The table below lists the density and volume per atom of 9 crystals that contain vanadium, calculated with PBEsol in GPAW 26.7.0. The mean atomic mass listed was obtained from the formula of each crystal.

\begin{tabular}{lrrrr}
\hline
crystal & structure & mean atomic mass (u) & density (g/cm³) & volume per atom (Å³) \\
\hline
V6BiSb3 & R3m & 88 & 8.3 & 17.52 \\
Hf3VSi4Ge4 & C222 & 82 & 8.7 & 15.79 \\
TiVGe2 & Pmm2 & 61 & 6.8 & 14.86 \\
HfVO4 & I4\_1md & 49 & 7.3 & 11.15 \\
VCo2NiSi2 & P2\_1/m & 47 & 6.9 & 11.31 \\
V2CoNiSi2 & R3m & 46 & 5.8 & 13.13 \\
VMoN2 & Pnnm & 44 & 7.9 & 9.16 \\
Ti2NbVO8 & Pmmm & 31 & 4.8 & 10.61 \\
VO2 & rutile & 28 & 4.7 & 9.73 \\
\hline
\end{tabular}

Hf3VSi4Ge4 came out with the highest density, 8.7 g/cm³. At the other end, VO2 gave 4.7 g/cm³. As a rule, where the density was higher, the mean atomic mass was higher too.

The trend did not hold for VMoN2 compared with TiVGe2. Although VMoN2 had the higher density (7.9 g/cm³ versus 6.8 g/cm³), its mean atomic mass (44 u) was lower than that of TiVGe2 (61 u). TiVGe2 was the less dense of the two even though its atoms were heavier. Each atom took up more room, 14.86 Å³ against 9.16 Å³ for VMoN2, and since density is mean atomic mass over volume per atom, this accounted for the difference. The 3 crystals that contain oxygen had a mean density of 5.6 g/cm³, the others one of 7.4 g/cm³.